Table of effective hole mass and band gap for crystals that contain caesium

Effective hole mass and band gap, calculated with PBE+D3(BJ) in CP2K, for 13 crystals that contain caesium. Values are below. Note on geometry. Relaxed earlier with PBEsol, a different method.

```
crystal,structure,hole mass (mₑ),band gap (eV)
Cs2Ge2I3Br3,Cm,0.058,0.514
Cs3LaLu2S6,C2/m,0.560,2.234
Cs3La2LuS6,C2/m,0.638,2.306
Cs4Si2As3P,Cm,0.657,1.081
Cs2SiAsP,Ima2,0.662,1.127
Cs4Si2AsP3,Cm,0.682,1.179
CsGaTe2,C2/c,0.722,1.439
Cs2Ag2SiGeO6,C2,1.214,1.630
Cs2SiSe3,C2/m,1.461,2.080
CsTeCN,Pnma,1.603,3.037
Cs4MgAs2Cl12,R-3m,1.832,3.119
CsKH2F4,I422,2.963,6.601
CsCNO,Pnma,3.220,4.571
```

Where the effective hole mass is larger, the band gap is mostly larger as well. One case that does not fit: Cs4Si2AsP3 against Cs3LaLu2S6. The effective hole mass of Cs4Si2AsP3 is larger (0.682 mₑ against 0.560 mₑ). Its band gap is smaller (1.179 eV against 2.234 eV). Mean band gap for the 3 crystals that contain phosphorus: 1.129 eV. For the rest: 2.753 eV.